Transverse speed of sound and c-axis product of resistivity and mean free path of crystals that contain ruthenium

This table holds the calculated transverse speed of sound and c-axis product of resistivity and mean free path of 9 crystals that contain ruthenium. The calculations were done in VASP at the PBE level.

| crystal | structure | transverse speed of sound (km/s) | c-axis product of resistivity and mean free path (×10⁻¹⁶ Ω m²) |
|---|---|---|---|
| NiRu2 | CdI2 type | 3.447 | 5.86 |
| TaNbRu2 | P4/mmm | 2.591 | 7.46 |
| ZrPtRuSi2 | I-4m2 | 3.153 | 9.48 |
| Sc3Cu2Ru | P-3m1 | 2.730 | 9.64 |
| TiNbRu2 | P4/mmm | 3.020 | 11.18 |
| Al3Rh2Ru | P-3m1 | 3.836 | 18.22 |
| TaCu2Ru | P4/mmm | 2.298 | 19.34 |
| Sc3CuRu2 | P-3m1 | 2.855 | 20.16 |
| NbAlRu2 | P4/mmm | 3.494 | 39.75 |

Looking at the transverse speed of sound column, the values range from 2.298 km/s for TaCu2Ru up to 3.836 km/s for Al3Rh2Ru. For these crystals, the c-axis product of resistivity and mean free path and the transverse speed of sound appear to be unrelated. Averaged over the 3 crystals that contain copper, the transverse speed of sound is 2.628 km/s. For the remaining crystals the mean is 3.257 km/s.